### Computed Young's modulus, transverse speed of sound and electron–phonon coupling constant of crystals that contain hafnium

This page collects 7 crystals that contain hafnium together with their Young's modulus, transverse speed of sound and electron–phonon coupling constant, which we calculated with PBEsol using the unnamed code.

```
crystal             Young's modulus (GPa)  transverse speed of sound (km/s)  electron–phonon coupling λ
HfSi2 (Fddd)                       266.63                              3.67                        0.34
HfTiC (Cmmm)                       277.14                              3.47                        0.31
Y3HfN4 (Cmmm)                      354.27                              4.35                        0.31
HfTi2VN4 (Pmm2)                    388.32                              4.30                        0.47
HfTi2TaN4 (Pmm2)                   409.89                              3.92                        0.45
ZrHfTi2N4 (P4/mmm)                 447.13                              4.68                        0.87
Hf2TaNbC4 (P4/mmm)                 521.02                              4.21                        0.55
```

Crystals with a higher Young's modulus mostly have a larger electron–phonon coupling constant as well, although the trend is not strict. One exception to this is Y3HfN4, which has a higher Young's modulus than HfSi2 (354.27 GPa against 266.63 GPa), yet its electron–phonon coupling constant of 0.31 is smaller than the 0.34 of HfSi2.